# Calculated effective electron mass and band gap of crystals that contain oxygen

For 10 crystals that contain oxygen, the effective electron mass and band gap were calculated with AM05 in VASP 6.6.1 and are given in the table. The crystal structures had been relaxed beforehand with a different method, r2SCAN.

```
crystal     structure  electron mass (mₑ)  band gap (eV)
CsAsH2O4       P2_1/m                 0.5           4.23
LuYO3            C2/m                 0.5           4.10
CaZrO3           Cmcm                 0.6           3.56
SrHfAl2O6       I-42m                 1.2           3.23
SiGeO4        P-42_1m                 0.4           3.17
PaYO4        I4_1/amd                 2.2           2.91
SrZrAl2O6       I-42m                 1.3           2.81
ZnMoO4         I4_1/a                 1.0           1.66
NaCu7O4          C2/m                 1.6           0.84
Mg2ZnCd5O8         Cm                 0.1           0.55
```

Within this table, the effective electron mass cannot be read from the band gap. The largest effective electron mass in the table belongs to PaYO4, at 2.2 mₑ, and the smallest to Mg2ZnCd5O8, at 0.1 mₑ.